**Crystals that contain arsenic: calculated elastic constant C44, elastic constant C13 and volume per atom**

The following table gives calculated values for the elastic constant C44, elastic constant C13 and volume per atom of 8 crystals that contain arsenic. The calculations were carried out in UPET with PET-OMat-S+D3(BJ).

```
crystal      structure  C44 (GPa)  C13 (GPa)  volume per atom (Å³)
InBAsP             R3m         41      50.83                 19.26
Ga3InAs4         P-4m2         43      49.11                 24.30
CaMg2BiAs         P3m1         34      27.49                 25.84
Al2SbAs            R3m         28      34.18                 25.88
In5AsP4            I-4         40      49.27                 26.14
GaInBiAs           R3m         19      22.44                 30.29
Cd2AsBr            R3m          4      11.90                 30.89
AlIn4Sb3As2        R3m         18      28.31                 31.23
```

The volume per atom ranges from 19.26 Å³ for InBAsP to 31.23 Å³ for AlIn4Sb3As2. When we compare volume per atom and elastic constant C44, we find that they tend to move in opposite directions: a larger volume per atom mostly goes with a lower elastic constant C44. The trend does not hold for Ga3InAs4 and InBAsP. Although the volume per atom of Ga3InAs4 is larger (24.30 Å³ compared with 19.26 Å³), its elastic constant C44 of 43 GPa is higher than the 41 GPa of InBAsP.

Whether all of these crystals can be made is a question that calculations of this kind do not answer. Some of them exist only on paper.